Table of calculated density and maximum atomic spin moment for crystals that contain magnesium

Listed below are the density and maximum atomic spin moment of 6 crystals that contain magnesium, as calculated with PBE using VASP 6.6.1. The mean atomic mass is given for reference and is derived from the chemical formula alone.

<table>
<tr><th>crystal</th><th>structure</th><th>density (g/cm³)</th><th>max. spin moment of an atom (μB)</th><th>mean atomic mass (u)</th></tr>
<tr><td>MgCuF4</td><td>Cmmm</td><td>3.92</td><td>0.747</td><td>27</td></tr>
<tr><td>MgFeO2</td><td>Pmmm</td><td>4.74</td><td>3.404</td><td>28</td></tr>
<tr><td>Mg6CdFeO8</td><td>P4/mmm</td><td>4.42</td><td>3.545</td><td>28</td></tr>
<tr><td>MgFeS2O8</td><td>Amm2</td><td>3.21</td><td>3.610</td><td>23</td></tr>
<tr><td>MgMnO2</td><td>P3m1</td><td>3.57</td><td>4.382</td><td>28</td></tr>
<tr><td>MgMnO2</td><td>R3m</td><td>3.56</td><td>4.397</td><td>28</td></tr>
</table>

With 4.74 g/cm³, MgFeO2 has the highest density of all crystals in the table, whereas the density of MgFeS2O8 is lowest, at 3.21 g/cm³. Where the density is higher, the maximum atomic spin moment is mostly smaller. Counter to this tendency, the maximum atomic spin moment of MgFeO2 (3.404 μB) is larger than that of MgCuF4 (0.747 μB), even though the density of MgFeO2 is higher (4.74 g/cm³ vs 3.92 g/cm³).